Calculated gap between filled and empty levels and maximum atomic spin moment for point defects in crystals that contain titanium

Each row holds one of 10 point defects in crystals that contain titanium, with its gap between filled and empty levels and maximum atomic spin moment as calculated by HSE06 in VASP. The crystal structures come from an earlier relaxation with r2SCAN.

```
crystal   crystal structure                                            defect  gap between filled and empty levels (eV)  max. spin moment of an atom (μB)
TiGeO4                 Cmmm                                             25% N                                     2.141                             0.612
Ti3SnO8                Immm                                           12.5% N                                     2.037                             0.594
BaTiB2O6                R-3                       B vacancy, cell of 29 atoms                                     1.984                             0.732
HfTi2VO8                 Pm         O vacancy (site 8 of 8), cell of 23 atoms                                     1.633                             0.980
TiVO3                   R3c                      Ti vacancy, cell of 39 atoms                                     0.921                             2.319
TiS3                      –  S vacancy (4-fold site), sheet, cell of 31 atoms                                     0.452                             0.393
Zr3TiO8               P-43m                                           12.5% N                                     0.000                             0.495
TiZnO3                  R3c                        In-doped, cell of 40 atoms                                     0.000                             0.183
TiSiO4                F-43m                        Al-doped, cell of 24 atoms                                     0.000                             0.130
PbTiO3                 P4mm                         P-doped, cell of 40 atoms                                     0.000                             0.154
```

As a rule, though not without exceptions, the maximum atomic spin moment is larger where the gap between filled and empty levels is larger. TiGeO4 with 25% N and the Ti vacancy in TiVO3 run against this tendency: TiGeO4 with 25% N has the larger gap between filled and empty levels (2.141 eV against 0.921 eV), yet its maximum atomic spin moment is smaller (0.612 μB against 2.319 μB). The tendency likewise fails for Ti3SnO8 with 12.5% N and the O vacancy in HfTi2VO8. With 2.037 eV, the gap between filled and empty levels of Ti3SnO8 with 12.5% N is larger than the 1.633 eV of the O vacancy in HfTi2VO8, while the maximum atomic spin moment of Ti3SnO8 with 12.5% N is smaller, at 0.594 μB against 0.980 μB.